Using PBE in VASP, we calculated the maximum zone-centre phonon frequency without LO shift and minimum optical phonon frequency of 19 crystals that contain carbon, and the results are listed below. The column for mean atomic mass is taken from the formula of each crystal, not from the calculations.

\begin{tabular}{lrrr}
\hline
crystal & mean atomic mass (u) & max. phonon at Γ, no LO shift (cm⁻¹) & min. optical phonon at Γ (cm⁻¹) \\
\hline
VAlC2 (R3m) & 25.49 & 805 & 206.3 \\
Si2SnC3 (Imm2) & 35.15 & 809 & 191.7 \\
MoC (P6\_3/mmc) & 53.98 & 670 & 191.2 \\
Nb2CN (P-3m1) & 52.96 & 704 & 160.8 \\
HfTaNbC3 (I4mm) & 81.40 & 631 & 139.8 \\
Ti3TlC (Pm-3m) & 72.00 & 623 & 138.8 \\
Hf3CN2 (I4/mmm) & 95.92 & 568 & 126.1 \\
Si3C (Pmn2\_1) & 24.07 & 721 & 112.8 \\
HgRu3C (Pm-3m) & 103.16 & 437 & 76.3 \\
CaC2 (C2/c) & 21.37 & 1875 & 75.9 \\
Nb3VC2 (P3m1) & 58.95 & 626 & 61.2 \\
Ge3C (P6\_3mc) & 57.48 & 599 & 51.5 \\
Mg2Te3C2O3 (C2) & 50.34 & 1665 & 11.4 \\
Zr3Si5C8 (P3m1) & 31.89 & 859 & -26.8 \\
Zr2Si3C5 (R3m) & 32.68 & 827 & -27.3 \\
Ru3GaC (Pm-3m) & 76.99 & 534 & -66.0 \\
Li2CO3 (C2/m) & 12.31 & 1447 & -129.8 \\
OsBC (P-6m2) & 71.02 & 1189 & -217.0 \\
TiCO4 (Cmmm) & 20.65 & 853 & -769.0 \\
\hline
\end{tabular}

In most cases, the crystals with a higher mean atomic mass show a lower maximum zone-centre phonon frequency without LO shift. Exceptions exist. For OsBC, the mean atomic mass is 71.02 u and the maximum zone-centre phonon frequency without LO shift 1189 cm⁻¹, for Si3C they are 24.07 u and 721 cm⁻¹, so the mean atomic mass of OsBC is higher while its maximum zone-centre phonon frequency without LO shift is higher. Another pair that does not follow the trend is Mg2Te3C2O3 and VAlC2. The higher mean atomic mass belongs to Mg2Te3C2O3, 50.34 u against 25.49 u, but Mg2Te3C2O3 has the higher maximum zone-centre phonon frequency without LO shift, 1665 cm⁻¹ against 805 cm⁻¹. A mean maximum zone-centre phonon frequency without LO shift of 1322 cm⁻¹ applies to the 3 crystals that contain oxygen, against 780 cm⁻¹ for all other entries. When a phonon frequency in this table is negative, read it as imaginary. That is a sign the structure does not hold in this form.